### Crystals that contain samarium: net spin moments per atom

Calculated values of the net spin moments per atom follow for 7 crystals that contain samarium. The method is PBE, and the program is FLEUR. The geometries come from an earlier relaxation with LDA. The mean atomic mass requires no calculation beyond the formula.

| crystal | net moment per atom (μB) | mean atomic mass (u) |
|---|---|---|
| SmBi (rock salt) | 2.716 | 180 |
| SmTe (rock salt) | 2.970 | 139 |
| SmTe (P6_3/mmc) | 2.999 | 139 |
| SmTe (NiAs type) | 2.999 | 139 |
| Sm2YZn4Cd (R-3m) | 1.505 | 95 |
| SmAlGe (I4_1md) | 1.935 | 83 |
| NaSmS2 (R-3m) | 1.250 | 59 |

- A larger net spin moment per atom generally goes with a higher mean atomic mass.
- An exception: SmTe (P6_3/mmc), with a larger net spin moment per atom than SmBi (2.999 μB against 2.716 μB), has a mean atomic mass of 139 u, which is lower than the 180 u of SmBi.
- Averaged over the 3 crystals that contain tellurium, the net spin moment per atom is 2.989 μB. Averaged over the others, it is 1.852 μB.